**A table of mean nearest-neighbour distance and surface energy for films with (110) faces**

Let me start with what is in the table: 14 films with (110) faces and their mean nearest-neighbour distance and surface energy, each value from a UPET 0.3.1 calculation with PET-MAD-S 1.6.

| crystal | crystal structure | film | mean nearest-neighbour distance (Å) | surface energy (J/m²) |
|---|---|---|---|---|
| Pb4TeSe2S(110) | P4mm | 9.2 Å | 2.896 | 0.251 |
| ScInAu2(110) | Heusler | 7.1 Å | 2.887 | 1.038 |
| ZrOs(110) | CsCl type | 7.0 Å | 2.772 | 2.650 |
| GaBi(110) | zinc blende | 6.8 Å | 2.748 | 0.415 |
| LuInCu2(110) | Heusler | 4.6 Å | 2.715 | 1.389 |
| TiZn(110) | CsCl type | 10.9 Å | 2.682 | 2.023 |
| WMo4(110) | I4/m | 14.8 Å | 2.666 | 3.250 |
| Al2Ru(110) | I4/mmm | 4.5 Å | 2.562 | 1.942 |
| Ga2Pt(110) | antifluorite | 4.2 Å | 2.505 | 1.125 |
| CdS(110) | zinc blende | 12.4 Å | 2.495 | 0.455 |
| AlCu3(110) | Fm-3m | 6.2 Å | 2.474 | 1.633 |
| AlP(110) | zinc blende | 15.6 Å | 2.349 | 0.983 |
| CuCl(110) | zinc blende | 9.6 Å | 2.262 | 0.058 |
| InN(110) | zinc blende | 10.6 Å | 2.118 | 1.500 |

If we look down the mean nearest-neighbour distance column, Pb4TeSe2S(110) has the largest mean nearest-neighbour distance, 2.896 Å, while InN(110) has the smallest mean nearest-neighbour distance, 2.118 Å. Here the mean nearest-neighbour distance doesn't say much about the surface energy, and the two don't line up in any clear way. A pair worth pointing out is ZrOs(110) and GaBi(110), whose mean nearest-neighbour distance is nearly equal at 2.772 Å and 2.748 Å while their surface energy clearly isn't, at 2.650 J/m² and 0.415 J/m².